The values in the table come from MACE-MPA-0 calculations in MACE and give the surface energy and mean nearest-neighbour distance of 12 films with (111) faces.

```
crystal,crystal structure,film,surface energy (J/m²),mean nearest-neighbour distance (Å)
FeSi2(111),fluorite,6.2 Å,1.109,2.2709
Mn(111),fcc,18.2 Å,2.197,2.4977
W(111),bcc,4.6 Å,3.849,2.5613
Ru(111),fcc,8.8 Å,2.266,2.6089
PdRu3(111),Cu3Au type,17.5 Å,1.924,2.6485
Al3Rh(111),Cu3Au type,17.7 Å,0.844,2.6693
Cd3Ni(111),Cu3Au type,4.7 Å,0.484,2.7249
PdPt3(111),Cu3Au type,11.4 Å,1.634,2.7923
Pt(111),fcc,6.9 Å,1.565,2.8119
Te(111),Pm-3m,3.6 Å,0.321,2.8392
ScIn3(111),Cu3Au type,12.9 Å,0.610,3.1271
In(111),bcc,7.7 Å,0.374,3.1942
```

The surface energy and the mean nearest-neighbour distance largely run against each other: a higher surface energy usually comes with a smaller mean nearest-neighbour distance. The tendency does not hold for Ru(111) and FeSi2(111). With 2.266 J/m² against 1.109 J/m², Ru(111) has the higher surface energy, yet its mean nearest-neighbour distance is larger: 2.6089 Å against 2.2709 Å. In(111) has the largest mean nearest-neighbour distance in the table, 3.1942 Å, and FeSi2(111) has the smallest, 2.2709 Å.